The following table holds 13 sheets that contain selenium together with their mean nearest-neighbour distance, band gap, energy above the bulk and layer spacing, all calculated by me with r2SCAN+rVV10 in VASP 6.6.1.

| crystal | form | mean nearest-neighbour distance (Å) | band gap (eV) | energy above the bulk (J/m²) | layer spacing (Å) |
|---|---|---|---|---|---|
| Pt2Se3S | 2 layers | 2.46 | 0.74 | 0.378 | 5.426 |
| Ge4TeSe3 | 2 layers | 2.56 | 1.20 | 0.458 | 5.507 |
| TiSnSeS3 | 2 layers | 2.50 | 0.00 | 0.303 | 5.976 |
| TiSn2Se2S4 | 2 layers | 2.53 | 0.41 | 0.285 | 6.046 |
| SiSeS | 3 layers | 2.37 | 0.56 | 0.308 | 6.055 |
| MoSnSe2S2 | 2 layers | 2.49 | 0.00 | 0.367 | 6.062 |
| Sn2SeS3 | 3 layers | 2.59 | 1.20 | 0.279 | 6.064 |
| MoSeS | 3 layers | 2.45 | 0.30 | 0.433 | 6.368 |
| WSeS | 3 layers | 2.45 | 0.45 | 0.436 | 6.424 |
| MoSe2 | 5 layers | 2.53 | 1.05 | 0.368 | 6.550 |
| WSe2 | 3 layers | 2.53 | 1.37 | 0.368 | 6.603 |
| Sb4Te2Se3S | 2 layers | 2.84 | 0.40 | 0.358 | 9.885 |
| GeSb2Te3Se | 2 layers | 2.90 | 0.00 | 0.357 | 13.963 |

In this table I find no clear relation between the energy above the bulk and the band gap. Although TiSnSeS3 and SiSeS have nearly equal energies above the bulk, 0.303 J/m² and 0.308 J/m², their band gaps of 0.00 eV and 0.56 eV are clearly different.